Using VASP 6.6.1 with PBEsol, we calculated the mean nearest-neighbour distance and formation energy of 9 crystals that contain tin. Here are the numbers. The mean atomic mass in the table comes straight from the formula, not from the calculations.

| crystal | structure | mean atomic mass (u) | mean nearest-neighbour distance (Å) | formation energy (eV/atom) |
|---|---|---|---|---|
| LaCu2Sn2 | P4/nmm | 100.68 | 2.7278 | -0.507 |
| Ge4SnC | P3m1 | 70.21 | 2.2622 | 0.525 |
| Sn5Se4S | Immm | 94.15 | 2.9364 | -0.444 |
| Sn6Te2Se3S | Pm | 103.04 | 2.9289 | -0.387 |
| Zn2SiSnAs4 | Ama2 | 72.16 | 2.4110 | -0.102 |
| Ni2AuSn | Cmcm | 108.27 | 2.5876 | -0.159 |
| NiCu2Sn | Pmn2_1 | 76.12 | 2.5630 | -0.100 |
| ZrSnO4 | Pmn2_1 | 45.66 | 2.0742 | -2.632 |
| Zr3Hf4Sn | Pmm2 | 138.29 | 3.0785 | -0.113 |

Crystals with a higher mean atomic mass tend to have a larger mean nearest-neighbour distance as well, though not in every case. One exception is Ni2AuSn compared with Sn5Se4S: Ni2AuSn has the higher mean atomic mass of the two (108.27 u against 94.15 u), yet its mean nearest-neighbour distance is smaller (2.5876 Å against 2.9364 Å). Of all the crystals listed, Zr3Hf4Sn has the largest mean nearest-neighbour distance at 3.0785 Å, while ZrSnO4 has the smallest at 2.0742 Å.